Crystals with the Heusler structure that contain copper: mean nearest-neighbour distance and bulk modulus

Below are mean nearest-neighbour distance and bulk modulus of 13 crystals with the Heusler structure that contain copper. All values were calculated with LDA in GPAW.

```
crystal  mean nearest-neighbour distance (Å)  bulk modulus (GPa)
HfAlCu2                                2.632                 160
HfZnCu2                                2.606                 162
TiTaCu2                                2.622                 189
ScInCu2                                2.699                 124
TaGaCu2                                2.587                 192
Al2NiCu                                2.489                 167
ZrZnCu2                                2.621                 154
ScAlCu2                                2.624                 129
TiAlCu2                                2.554                 162
TiGaCu2                                2.547                 168
ScGaCu2                                2.612                 134
TiZnCu2                                2.525                 166
TiInCu2                                2.637                 152
```

On the whole, bulk modulus runs against mean nearest-neighbour distance: the larger the mean nearest-neighbour distance, the lower the bulk modulus, with exceptions. TiTaCu2 and TiAlCu2 go against this: TiTaCu2 has the larger mean nearest-neighbour distance (2.622 Å against 2.554 Å) but the higher bulk modulus (189 GPa against 162 GPa). TiTaCu2 and ScAlCu2 differ little in mean nearest-neighbour distance, 2.622 Å against 2.624 Å, yet clearly in bulk modulus, 189 GPa against 129 GPa.